### Band gaps: values for crystals that contain hydrogen

Calculations with PBEsol in GPAW 26.7.0 supplied the band gaps shown below for 7 crystals that contain hydrogen. The crystal structures had previously been relaxed with r2SCAN. Mean atomic masses are derived from the formulae, not from the calculations.

```
crystal     structure  mean atomic mass (u)  band gap (eV)
LiAg3Pd2H4       Amm2                 54.74          0.000
HgHF           P4/nmm                 73.53          0.000
SnH5CI3N2        Amm2                 45.37          0.721
SnP2H5CI3        Amm2                 48.20          0.958
MgHF           P4/nmm                 14.77          1.025
CaHF           P4/nmm                 20.03          2.403
SrHF           P4/nmm                 35.88          2.601
```

As a rule, though not without exceptions, the crystals whose mean atomic mass is higher have the smaller band gap. The tendency does not hold for SrHF and MgHF. With a mean atomic mass of 35.88 u, SrHF exceeds MgHF (14.77 u), while its band gap of 2.601 eV is larger than the 1.025 eV of MgHF. Descending a group in one element gives the series MgHF 1.025 eV, CaHF 2.403 eV, SrHF 2.601 eV, and the band gap rises at every step. Splitting the table gives a mean band gap of 1.507 eV for the 4 crystals that contain fluorine and of 0.560 eV for all others.